The table below lists the formation energy and mean nearest-neighbour distance of 8 crystals of space group P-4m2, calculated with MACE-MPA-0 in MACE. The mean atomic mass is obtained from the formula of each compound and is therefore not an outcome of the calculations.

| crystal | mean atomic mass (u) | formation energy (eV/atom) | mean nearest-neighbour distance (Å) |
|---|---|---|---|
| VFeN2 | 33.7 | -0.530 | 1.843 |
| AlB3P4 | 22.9 | -0.302 | 2.024 |
| ZrHf2TiO8 | 52.0 | -3.444 | 2.030 |
| ZrHfTa2O8 | 63.3 | -3.071 | 2.056 |
| Zn2NCl | 45.1 | -0.215 | 2.155 |
| RbScNiN2 | 43.4 | -0.450 | 2.274 |
| Al2Co2CuPt | 71.7 | 0.004 | 2.466 |
| Hg2TeS | 140.2 | -0.142 | 2.703 |

- Among the entries, Al2Co2CuPt has the highest formation energy, at 0.004 eV/atom, and ZrHf2TiO8 has the lowest formation energy, at -3.444 eV/atom.
- Ordering the crystals by formation energy shows that the mean nearest-neighbour distance mostly follows. Those with a higher formation energy usually have a larger mean nearest-neighbour distance.
- Against this tendency, VFeN2 has a higher formation energy than ZrHf2TiO8 (-0.530 eV/atom and -3.444 eV/atom) but a smaller mean nearest-neighbour distance (1.843 Å and 2.030 Å).
- The comparison between AlB3P4 and ZrHfTa2O8 yields an additional exception, since AlB3P4 combines the higher formation energy (-0.302 eV/atom versus -3.071 eV/atom) with a mean nearest-neighbour distance that is smaller than that of ZrHfTa2O8 (2.024 Å versus 2.056 Å).

Not all of these crystals need exist in practice. Calculations of this kind cannot show whether they can be made, and some exist only on paper.